Each row gives one of 12 point defects in crystals that contain niobium, with the maximum shift of a host atom, defect formation energy and density of states near the Fermi level calculated with PBEsol in the unnamed plane-wave code.

| crystal | crystal structure | defect | max. shift of a host atom (Å) | defect formation energy (eV) | DOS within 0.4 eV of the Fermi level (states/eV per atom) |
|---|---|---|---|---|---|
| NbPt2Si3 | Pmc2_1 | Si vacancy (next to 4 Nb and 2 Pt), cell of 23 atoms | 0.168 | 3.107 | 0.445 |
| ScNbC2 | R-3m | Nb vacancy, cell of 27 atoms | 0.117 | 9.528 | 0.349 |
| Ta5NbN6 | Pm | Nb-on-Ta antisite (site 5 of 5), cell of 24 atoms | 0.014 | 0.030 | 0.116 |
| Ti7NbN8 | C2/m | Ti vacancy (site 2 of 4), cell of 31 atoms | 0.089 | 3.744 | 0.378 |
| Nb4Sn3 | I4/mmm | Sn-on-Nb antisite (14-fold site), cell of 35 atoms | 0.160 | 2.104 | 0.545 |
| NbN | WC type | Nb vacancy, cell of 35 atoms | 0.160 | 3.769 | 0.231 |
| Nb10Si6C | P-31m | Nb vacancy (site 2 of 3), cell of 33 atoms | 0.120 | 1.926 | 0.461 |
| CaMg14Nb | P-6m2 | Mg vacancy (next to 2 Ca and 10 Mg), cell of 47 atoms | 0.332 | 0.708 | 0.587 |
| Hf3Nb2CN4 | R-3m | Nb-on-Hf antisite (site 2 of 2), cell of 40 atoms | 0.065 | 1.323 | 0.341 |
| Ta4Nb4CN3 | P3m1 | C interstitial, cell of 49 atoms | 2.398 | -0.646 | 0.419 |
| Ta2NbN3 | P3 | Nb vacancy (6-fold site), cell of 35 atoms | 0.102 | 4.158 | 0.201 |
| NbWTe4 | – | Nb-on-Te antisite (next to 2 Nb and 1 W), sheet, cell of 36 atoms | 0.276 | 2.202 | 0.484 |

Where the density of states near the Fermi level is higher, the maximum shift of a host atom is usually larger as well. Compared with the C interstitial in Ta4Nb4CN3, the Sn-on-Nb antisite in Nb4Sn3 has the higher density of states near the Fermi level (0.545 states/eV per atom against 0.419 states/eV per atom) and still the smaller maximum shift of a host atom (0.160 Å against 2.398 Å). Crystals that contain nitrogen, 6 in number, average 0.281 states/eV per atom in density of states near the Fermi level. The remaining ones average 0.478 states/eV per atom. At 0.587 states/eV per atom, the density of states near the Fermi level of the Mg vacancy in CaMg14Nb is the highest in the table. That of the Nb-on-Ta antisite in Ta5NbN6, at 0.116 states/eV per atom, is the lowest.

The defects are neutral, and their energies are for atoms exchanged with the pure elements.